Mean nearest-neighbour distance, formation energy, maximum zone-centre phonon frequency without LO shift and minimum optical phonon frequency of crystals that contain tin from calculation

The following table reports calculated mean nearest-neighbour distance, formation energy, maximum zone-centre phonon frequency without LO shift and minimum optical phonon frequency for 11 crystals that contain tin, obtained with SevenNet-0 in SevenNet.

| crystal | mean nearest-neighbour distance (Å) | formation energy (eV/atom) | max. phonon at Γ, no LO shift (cm⁻¹) | min. optical phonon at Γ (cm⁻¹) |
|---|---|---|---|---|
| NiCu2Sn (Pmmn) | 2.60 | -0.0681 | 211.7 | 73.22 |
| Si7Sn3 (Imm2) | 2.44 | 0.1183 | 421.9 | 64.09 |
| Zr3Sn (Pm-3n) | 2.91 | -0.3609 | 171.3 | 57.36 |
| MgSnAs2 (R3m) | 2.62 | -0.2887 | 272.5 | 54.64 |
| Si4Ge2SnC3 (R3m) | 2.08 | 0.3279 | 796.1 | 49.79 |
| KTlSnF6 (P3m1) | 2.20 | -2.4816 | 518.3 | -41.30 |
| Pd3GeSn2 (R-3m) | 2.67 | -0.3628 | 211.7 | -55.58 |
| TiMo2SnSe8 (C2/m) | 2.57 | -0.6606 | 236.0 | -71.55 |
| Sr2HfSnO6 (I4/m) | 2.19 | -2.8515 | 750.9 | -79.96 |
| Sr2ZrSnO6 (I4/m) | 2.20 | -2.7781 | 745.5 | -84.38 |
| Hf3SnPb2O9 (P-3m1) | 2.21 | -2.5435 | 817.7 | -161.37 |

With a mean nearest-neighbour distance of 2.91 Å, Zr3Sn stands at the upper end of the range, while Si4Ge2SnC3, at 2.08 Å, marks the lower end. For the majority of entries, a crystal whose mean nearest-neighbour distance is larger than that of another has a lower maximum zone-centre phonon frequency without LO shift. Comparing Hf3SnPb2O9 and Sr2HfSnO6 shows a deviation from this behaviour, since Hf3SnPb2O9 combines a larger mean nearest-neighbour distance (2.21 Å against 2.19 Å) with a maximum zone-centre phonon frequency without LO shift that is higher (817.7 cm⁻¹ against 750.9 cm⁻¹).

As is customary, the table gives imaginary phonon frequencies with a negative sign, and each of them signals that the structure in this form is unstable.